# The lattice parameter a and density of states near the Fermi level of crystals of space group Pmm2 that contain carbon

The table below lists the lattice parameter a and density of states near the Fermi level of 17 crystals of space group Pmm2 that contain carbon. I calculated all values with PBE in CP2K.

```
crystal      a (Å)  DOS within 0.2 eV of the Fermi level (states/eV per atom)
ZrMoSnC     3.1668                                                        0.9
Ta3NbC4     3.0433                                                        0.8
TiTaC2      2.8039                                                        0.8
HfWC2       2.8640                                                        0.7
HfSiSnC     3.0665                                                        0.7
ZrTaC2      2.8846                                                        0.7
NbGeSnC     3.3597                                                        0.6
TaWC2       2.8567                                                        0.6
TaVSnC      3.0145                                                        0.6
MoGeSnC     3.6162                                                        0.5
NbMoSiC     2.8664                                                        0.5
NbWSiC      2.8626                                                        0.4
TaNb3CN3    2.8734                                                        0.4
Si3Ge2SnC2  3.1532                                                        0.3
GeSnPbC     3.7217                                                        0.3
SiSnPbC     3.1272                                                        0.3
NbMoCN      2.9579                                                        0.2
```

There is no clear tendency linking the lattice parameters a and the densities of states near the Fermi level of these crystals. I find the largest lattice parameter a for GeSnPbC, 3.7217 Å, and the smallest for TiTaC2, 2.8039 Å. Of the crystals in the table, 4 contain germanium. Their mean lattice parameter a is 3.4627 Å, while the others average 2.9529 Å.